We calculated the volume per atom and Young's modulus of 12 crystals of 5 elements with MACE-MPA-0+D3(BJ). The calculations were run in MACE, and the results are collected in the table below.

```
crystal         structure  volume per atom (Å³)  Young's modulus (GPa)
BaSrHfTiO6           Pmmm                  13.4                 256.15
BaSrZrTiO6           Pmm2                  13.8                 197.46
Bi4Sb4TeSe5S6          Pm                  26.5                  40.77
Ba4ZrTiSn2O12      I4/mmm                  14.1                 220.59
Zn5CdTeSeS4            Cm                  22.1                  65.41
Zn3Al2GaTl3O12         Cm                  12.2                 125.44
W3MoTe3SeS4            Pm                  20.4                  90.85
Mg2Zn4Ga3InO12         Pm                  11.8                 110.88
Y4Cu4Se3SO4          I4mm                  15.8                  89.19
Cd2Bi2BrClO4           Pm                  19.6                  52.32
Lu2AlGaIn2N6           Pm                  11.4                 276.91
Al3InB2As4P2           C2                  19.7                  92.42
```

As a rule, crystals with a higher Young's modulus have a smaller volume per atom, though the tendency is not strict. One exception is Ba4ZrTiSn2O12. Its Young's modulus is higher than that of Mg2Zn4Ga3InO12 (220.59 GPa against 110.88 GPa), yet its volume per atom is larger (14.1 Å³ against 11.8 Å³).